The table below lists the density, mean nearest-neighbour distance and formation energy of 9 crystals that contain iridium, as calculated with r2SCAN in GPAW.

```
crystal	density (g/cm³)	mean nearest-neighbour distance (Å)	formation energy (eV/atom)
IrMoO5 (Pmma)	7.69	1.8909	-1.434
Ir3WO8 (P2/m)	11.39	1.9565	-1.233
Al6CoPtIr4 (P4/mmm)	12.27	2.5747	-0.935
HfTaIr6 (Fm-3m)	20.81	2.7735	-0.799
Zr2Ir (I4/mcm)	10.20	2.8037	-0.742
NiIrSi4 (P4/mmm)	7.09	2.3723	-0.456
IrHS2 (R3m)	6.46	1.8321	-0.391
RhIr (Pmm2)	17.41	2.6887	-0.011
CoCuRhIr (P3m1)	13.33	2.5832	0.018
```

At the extremes of the table are Zr2Ir, whose mean nearest-neighbour distance of 2.8037 Å is the largest mean nearest-neighbour distance listed, and IrHS2, whose mean nearest-neighbour distance of 1.8321 Å is the smallest mean nearest-neighbour distance. The table shows a broad tendency for the density to follow the mean nearest-neighbour distance: where the mean nearest-neighbour distance is larger, the density is usually higher too. Zr2Ir departs from this tendency. Its mean nearest-neighbour distance is larger than that of CoCuRhIr (2.8037 Å against 2.5832 Å), yet its density is lower (10.20 g/cm³ against 13.33 g/cm³). Although the mean nearest-neighbour distance of HfTaIr6 (2.7735 Å) is close to that of Zr2Ir (2.8037 Å), their density differs markedly: 20.81 g/cm³ against 10.20 g/cm³.